### Distance to the site's neighbours, change in volume per atom and maximum gap near the Fermi level, computed for point defects in crystals that contain carbon

The following table gives distance to the site's neighbours, change in volume per atom and maximum gap near the Fermi level for 8 point defects in crystals that contain carbon, as calculated by GPAW at the PBEsol level.

```
crystal	crystal structure	defect	mean distance to neighbours (Å)	change in volume (%)	max. gap near the Fermi level (eV)
Na2PdC2	P-3m1	25% B, −1.2% biaxial strain in the (0001) plane	1.411	1.60	0.314
LiC	Immm	Al-doped, cell of 32 atoms	1.863	2.52	0.784
HfSiC2	P3m1	Sb-doped, cell of 32 atoms	2.143	2.51	0.797
GeC	P6_3mc	25% N, −2% biaxial strain in the (0001) plane	1.979	0.75	0.810
Al4C3	R-3m	P-doped, +1.5% biaxial strain in the (0001) plane, cell of 28 atoms	2.277	2.10	1.052
SnC	wurtzite	Al-doped, cell of 36 atoms	2.056	-1.35	1.113
SiC	P6_3mc	N-doped, cell of 32 atoms	1.922	-0.52	1.361
C	I4_1/amd	1.85% B, −1% biaxial strain in the (001) plane	1.570	0.27	3.683
```

The data show a general tendency for change in volume per atom to fall as maximum gap near the Fermi level rises. The tendency does not hold for Sb-doped HfSiC2 compared with Na2PdC2 with 25% B. Although Sb-doped HfSiC2 has the larger maximum gap near the Fermi level (0.797 eV, against 0.314 eV for Na2PdC2 with 25% B), its change in volume per atom of 2.51 % is larger than the 1.60 % of Na2PdC2 with 25% B. Among the crystals listed, change in volume per atom is largest for Al-doped LiC and smallest for Al-doped SnC, with 2.52 % and −1.35 % respectively.